# Computed surface energy and mean nearest-neighbour distance for films with (11-20) faces that contain antimony

So we have 15 films with (11-20) faces that contain antimony. For each, the table shows the surface energy and mean nearest-neighbour distance, calculated with SevenNet-0. The code was SevenNet 0.13.0.

```
crystal            crystal structure    film  surface energy (J/m²)  mean nearest-neighbour distance (Å)
CaZrSb2(11-20)                  R-3m   4.2 Å                   0.71                               2.9328
Mg4AlSb(11-20)                  R-3m   4.7 Å                   0.49                               2.8598
In4CdSb4S(11-20)                 R3m   6.8 Å                   0.28                               2.7358
CrSb(11-20)                NiAs type   8.0 Å                   0.90                               2.6637
AlIn2Sb2As(11-20)               P3m1   4.4 Å                   0.31                               2.6307
PdSb(11-20)                NiAs type   4.1 Å                   0.52                               2.6233
Al2InSb2As(11-20)               P3m1   6.6 Å                   0.36                               2.6008
GaInSbAs(11-20)                  R3m   6.5 Å                   0.39                               2.5622
Ga3SbAs2(11-20)                 P3m1   8.3 Å                   0.43                               2.4929
Ga5SbAs4(11-20)                  R3m   4.1 Å                   0.37                               2.4716
Ga3SbAsP(11-20)                 P3m1   8.1 Å                   0.46                               2.4405
Ga2SbP(11-20)                   P3m1   6.1 Å                   0.38                               2.4322
Al4SbAs2P(11-20)                 R3m   8.2 Å                   0.53                               2.4293
GaBSb2(11-20)                    R3m   6.0 Å                   0.28                               2.2344
BaTaSbO6(11-20)                 P312  10.7 Å                   0.82                               2.0350
```

The mean nearest-neighbour distance runs from 2.0350 Å for BaTaSbO6(11-20) up to 2.9328 Å for CaZrSb2(11-20). Compare the surface energy with the mean nearest-neighbour distance. There's no clear pattern in this table.